Below are the density and volume per atom of 14 crystals of space group Cmcm, obtained from MACE-MPA-0 calculations in MACE 0.3.16. Unlike the other columns, the mean atomic mass comes from the formula, not from the calculations.

| crystal | density (g/cm³) | mean atomic mass (u) | volume per atom (Å³) |
|---|---|---|---|
| Si3Ge | 3.1 | 39 | 21.060 |
| MnAl6 | 3.4 | 31 | 14.995 |
| SrSi | 3.5 | 58 | 27.427 |
| MgTi2O5 | 3.5 | 25 | 11.714 |
| LiZnF3 | 4.0 | 26 | 10.869 |
| TiFe2O5 | 4.2 | 30 | 11.935 |
| SrPdS2O | 4.6 | 55 | 19.582 |
| CuSe | 5.8 | 71 | 20.261 |
| TiGe | 6.2 | 60 | 16.041 |
| ZrGa2 | 7.0 | 77 | 18.255 |
| Co | 8.5 | 59 | 11.481 |
| GdNi | 8.7 | 108 | 20.716 |
| Ni2CuSn | 9.4 | 75 | 13.283 |
| HfGe2 | 10.0 | 108 | 17.840 |

Crystals with a higher mean atomic mass tend to have a higher density as well. Si3Ge is an exception: its mean atomic mass is higher than that of LiZnF3 (39 u against 26 u), yet its density is lower (3.1 g/cm³ against 4.0 g/cm³).

Si3Ge has the heavier atoms, yet its density is below that of LiZnF3. The cause is the volume per atom, 21.060 Å³ against 10.869 Å³, which enters the density as the denominator under the mean atomic mass. The mean atomic mass is 58 u for SrSi and 59 u for Co, nearly equal, whereas the density is clearly different at 3.5 g/cm³ and 8.5 g/cm³ respectively. Splitting the table into the 3 crystals that contain oxygen and the rest gives a mean density of 4.1 g/cm³ for the first group and 6.3 g/cm³ for the second.